The elastic constant C13 and band gap below were calculated for 7 crystals of two elements with rVV10, using the unnamed code.

```
crystal            C13 (GPa)  band gap (eV)
PbI2 (P3m1)            12.90          1.972
SiS2 (P4_2/nmc)        12.56          1.564
WTe2 (P6_3/mmc)        14.20          0.799
NiO2 (CdI2 type)       25.47          0.708
BiTe (P-3m1)           25.05          0.000
PtSe2 (CdI2 type)      34.56          0.000
GeSe2 (CdI2 type)      31.26          0.000
```

Crystals with a higher elastic constant C13 mostly have a smaller band gap. Not all crystals follow this. PbI2 has a higher elastic constant C13 than SiS2 (12.90 GPa against 12.56 GPa) but a larger band gap (1.972 eV against 1.564 eV).